### Densities of states near the Fermi level of crystals that contain sulfur

Calculations with PBE in Quantum ESPRESSO give the densities of states near the Fermi level of 15 crystals that contain sulfur, collected in the table below. These values rest on structures that had already been relaxed with a different method, PBEsol. No calculation was needed for the mean atomic mass, which the formula determines. Some of these crystals exist only on paper, and calculations of this kind cannot show which of them can be made.

| crystal | DOS within 0.2 eV of the Fermi level (states/eV per atom) | mean atomic mass (u) |
|---|---|---|
| Cd5TeSe2S2 (I4mm) | 0.13 | 91.2 |
| HfSnS4 (Cmmm) | 0.06 | 70.9 |
| YPb2PS6 (Fm-3m) | 0.35 | 72.7 |
| NbSO (Pmn2_1) | 0.49 | 47.0 |
| Ti2CS (P6_3/mmc) | 0.25 | 35.0 |
| NiAgSe2S2 (P2/m) | 0.53 | 64.8 |
| Mo2S3O3 (C2/m) | 0.34 | 42.0 |
| HgSn4S5 (I4/mmm) | 0.22 | 83.6 |
| LaCuPS (P4/nmm) | 0.23 | 66.4 |
| Rh3Pb2S2 (R-3m) | 0.52 | 112.5 |
| IrTeS (Cm) | 0.26 | 117.3 |
| Hg5Te3S2 (I4/mmm) | 0.46 | 145.0 |
| Hg2TeS (Ima2) | 0.39 | 140.2 |
| Re3Bi2S3 (P-62m) | 0.86 | 134.1 |
| Ni3S2 (R32) | 0.39 | 48.0 |

Set side by side, the densities of states near the Fermi level and mean atomic masses in the table do not follow each other in any obvious way. Take NiAgSe2S2 and Rh3Pb2S2. Their densities of states near the Fermi level almost coincide at 0.53 states/eV per atom and 0.52 states/eV per atom, but their mean atomic masses, 64.8 u and 112.5 u, are clearly apart.